**Results for films that contain tin: surface energy relative to the bulk and H2, band gap and electron affinity**

For 6 films that contain tin, the table gives the surface energy relative to the bulk and H2, band gap and electron affinity, all calculated in GPAW at the PBE level.

| crystal | crystal structure | film | surface energy against bulk and H2 (J/m²) | band gap (eV) | electron affinity (eV) |
|---|---|---|---|---|---|
| Ge3Sn2(100) | C2/m | 12.5 Å, H-capped | 0.44 | 0.2 | 4.29 |
| Ge2Sn(010) | Imm2 | 6.4 Å, H-capped | 0.43 | 0.7 | 3.99 |
| Si3Sn(11-20) | R3m | 8.1 Å, H-capped | 0.10 | 1.2 | 3.51 |
| Si3GeSn2(11-20) | P3m1 | 8.4 Å, H-capped | 0.21 | 1.2 | 3.49 |
| SnC(110) | zinc blende | 9.0 Å, H-capped | -0.24 | 1.7 | 2.85 |
| Si5Sn(11-20) | P3m1 | 4.0 Å, H-capped | 0.11 | 2.1 | 3.05 |

The largest band gap in the table belongs to Si5Sn(11-20), at 2.1 eV, and the smallest band gap belongs to Ge3Sn2(100), at 0.2 eV. In most cases, the crystals with a larger band gap show a smaller electron affinity.

Not every pair fits. The band gap of Si5Sn(11-20) is larger than that of SnC(110) (2.1 eV against 1.7 eV), and still the electron affinity of Si5Sn(11-20) is larger (3.05 eV against 2.85 eV). For the 3 crystals that contain germanium, the mean band gap comes to 0.7 eV. The remaining crystals average 1.7 eV.